# Table of bulk modulus and Young's modulus for crystals of three elements

Calculations with MACE-MPA-0 in MACE 0.3.16 yield the bulk modulus and Young's modulus for 10 crystals of three elements. These values make up the table.

```
crystal,bulk modulus (GPa),Young's modulus (GPa)
Fe3ReN (Pm-3m),194,279.4
Co6NiPd (Pmm2),194,227.7
Ni3PdSi4 (Amm2),166,166.0
TiTa3O8 (P4/mmm),266,161.0
Al3Ni2Cu (Cmmm),158,151.1
ZrVMn (Imma),172,130.4
MgCdO2 (Pm),94,80.1
CaScSi (P4/nmm),46,72.2
TiMnS4 (P2_1/c),33,70.7
AlCu5Hg2 (I4/mmm),103,69.9
```

Where the bulk modulus is higher, the Young's modulus is usually higher too. Compare AlCu5Hg2 with CaScSi. The bulk modulus is 103 GPa for AlCu5Hg2 and 46 GPa for CaScSi. The Young's modulus, however, is 69.9 GPa for AlCu5Hg2 and 72.2 GPa for CaScSi, so it is lower for AlCu5Hg2. Of all crystals in the table, Fe3ReN has the highest Young's modulus, at 279.4 GPa. The lowest Young's modulus belongs to AlCu5Hg2, at 69.9 GPa.